**Band gap and mean nearest-neighbour distance of crystals that contain aluminium**

Using AM05 in SIESTA 5.4.2, band gap and mean nearest-neighbour distance were calculated for 12 crystals that contain aluminium, and the table gives the results. The column of mean atomic mass follows from the formula alone.

```json
[
  {"crystal": "Ta3AlRu2", "structure": "P4/mmm", "band gap (eV)": 0.000, "mean nearest-neighbour distance (Å)": 2.73, "mean atomic mass (u)": 129},
  {"crystal": "LiAl2AgTe4", "structure": "I-4", "band gap (eV)": 1.895, "mean nearest-neighbour distance (Å)": 2.67, "mean atomic mass (u)": 85},
  {"crystal": "Al3GaSb4", "structure": "Cm", "band gap (eV)": 0.813, "mean nearest-neighbour distance (Å)": 2.67, "mean atomic mass (u)": 80},
  {"crystal": "ZnAlRh2", "structure": "P4/mmm", "band gap (eV)": 0.000, "mean nearest-neighbour distance (Å)": 2.57, "mean atomic mass (u)": 75},
  {"crystal": "AlSb", "structure": "NiAs type", "band gap (eV)": 0.000, "mean nearest-neighbour distance (Å)": 2.86, "mean atomic mass (u)": 74},
  {"crystal": "Al3GaTe2Se2", "structure": "C2", "band gap (eV)": 0.000, "mean nearest-neighbour distance (Å)": 2.65, "mean atomic mass (u)": 70},
  {"crystal": "La2AlBiO6", "structure": "R-3", "band gap (eV)": 1.937, "mean nearest-neighbour distance (Å)": 2.07, "mean atomic mass (u)": 61},
  {"crystal": "TiAl", "structure": "P4/mmm", "band gap (eV)": 0.000, "mean nearest-neighbour distance (Å)": 2.80, "mean atomic mass (u)": 37},
  {"crystal": "AlGa2N3", "structure": "Cm", "band gap (eV)": 2.591, "mean nearest-neighbour distance (Å)": 1.92, "mean atomic mass (u)": 35},
  {"crystal": "Na2AlGaS4", "structure": "I-4", "band gap (eV)": 3.170, "mean nearest-neighbour distance (Å)": 2.41, "mean atomic mass (u)": 34},
  {"crystal": "Mg4Al6SO12", "structure": "I-43m", "band gap (eV)": 4.129, "mean nearest-neighbour distance (Å)": 1.85, "mean atomic mass (u)": 21},
  {"crystal": "AlGaH6", "structure": "Imma", "band gap (eV)": 0.889, "mean nearest-neighbour distance (Å)": 1.75, "mean atomic mass (u)": 13}
]
```

At the top of the range, AlSb reaches a mean nearest-neighbour distance of 2.86 Å. At the bottom stands AlGaH6 with 1.75 Å. A tendency is clear: where the band gap is larger, the mean nearest-neighbour distance is mostly smaller. Compare Na2AlGaS4 with AlGaH6: Na2AlGaS4 has the larger band gap, 3.170 eV against 0.889 eV, and still its mean nearest-neighbour distance (2.41 Å) is larger than that of AlGaH6 (1.75 Å). LiAl2AgTe4 and ZnAlRh2 also go against the tendency. The band gap of LiAl2AgTe4 is larger, 1.895 eV compared with 0.000 eV, but the mean nearest-neighbour distance of LiAl2AgTe4 is larger, 2.67 Å compared with 2.57 Å.